Calculated formation energy, volume per atom and density for crystals of space group Cm

Using CP2K with PBE+D3(BJ), we calculated the formation energy, volume per atom and density of 10 crystals of space group Cm. The table summarises these values. The mean atomic mass follows from the formula and does not depend on the calculations.

| crystal | mean atomic mass (u) | formation energy (eV/atom) | volume per atom (Å³) | density (g/cm³) |
|---|---|---|---|---|
| Zn3Cd2O5 | 50 | -1.22 | 13.80 | 6.0 |
| Zn4TeS3 | 61 | -0.74 | 21.64 | 4.7 |
| GaIn3Te2Se2 | 103 | -0.43 | 31.45 | 5.5 |
| InB4P5 | 31 | -0.20 | 13.59 | 3.8 |
| AlGa2In9As12 | 87 | -0.19 | 27.33 | 5.3 |
| In5SbAs3P | 95 | -0.15 | 29.42 | 5.4 |
| Ga2In4Sb3As3 | 99 | -0.10 | 29.95 | 5.5 |
| Bi3Sb5 | 154 | 0.00 | 32.34 | 7.9 |
| GaB3Sb2N2 | 47 | 0.04 | 15.04 | 5.2 |
| Ge2Sn | 88 | 0.05 | 27.21 | 5.4 |

The volume per atom ranges from 13.59 Å³ for InB4P5 up to 32.34 Å³ for Bi3Sb5. Crystals with a higher mean atomic mass mostly have a larger volume per atom as well, although this is a tendency rather than a strict rule. Compare Zn3Cd2O5 with GaB3Sb2N2. Although the mean atomic mass of Zn3Cd2O5 (50 u) is higher than that of GaB3Sb2N2 (47 u), the volume per atom of Zn3Cd2O5 (13.80 Å³) is smaller than that of GaB3Sb2N2 (15.04 Å³). For the 3 crystals that contain arsenic, the mean volume per atom comes to 28.90 Å³. The remaining crystals average 22.15 Å³.